Crystals of space group R-3m: volume per atom, density and minimum direct gap

This brief covers 9 crystals of space group R-3m. The volume per atom, density and minimum direct gap in the table come from my PBE+D3 calculations in GPAW. Mean atomic masses come from the chemical formulas and are not part of the computed results.

```json
[
  {"crystal": "MgI2", "volume per atom (Å³)": 34.86, "density (g/cm³)": 4.42, "minimum direct gap (eV)": 3.714, "mean atomic mass (u)": 92.70},
  {"crystal": "Bi2Te3", "volume per atom (Å³)": 34.34, "density (g/cm³)": 7.74, "minimum direct gap (eV)": 0.218, "mean atomic mass (u)": 160.15},
  {"crystal": "Ca2PI", "volume per atom (Å³)": 29.12, "density (g/cm³)": 3.39, "minimum direct gap (eV)": 1.878, "mean atomic mass (u)": 59.51},
  {"crystal": "Bi2Se3", "volume per atom (Å³)": 28.94, "density (g/cm³)": 7.52, "minimum direct gap (eV)": 0.201, "mean atomic mass (u)": 130.97},
  {"crystal": "Sb2TeSe2", "volume per atom (Å³)": 28.67, "density (g/cm³)": 6.13, "minimum direct gap (eV)": 0.236, "mean atomic mass (u)": 105.81},
  {"crystal": "MgBr2", "volume per atom (Å³)": 27.11, "density (g/cm³)": 3.76, "minimum direct gap (eV)": 4.342, "mean atomic mass (u)": 61.37},
  {"crystal": "CdCl2", "volume per atom (Å³)": 25.27, "density (g/cm³)": 4.02, "minimum direct gap (eV)": 3.636, "mean atomic mass (u)": 61.10},
  {"crystal": "MgCl2", "volume per atom (Å³)": 22.64, "density (g/cm³)": 2.33, "minimum direct gap (eV)": 5.490, "mean atomic mass (u)": 31.74},
  {"crystal": "MgF2", "volume per atom (Å³)": 11.44, "density (g/cm³)": 3.01, "minimum direct gap (eV)": 6.679, "mean atomic mass (u)": 20.77}
]
```

I see a tendency for a higher density to go with a smaller minimum direct gap. It is not without exceptions. Compare MgI2 with Ca2PI: MgI2 has the higher density (4.42 g/cm³ versus 3.39 g/cm³), but a minimum direct gap (3.714 eV) that is larger than that of Ca2PI (1.878 eV). The minimum direct gap is largest for MgF2 and smallest for Bi2Se3, at 6.679 eV and 0.201 eV respectively. The 4 crystals that contain magnesium have a mean minimum direct gap of 5.056 eV. The others average 1.234 eV.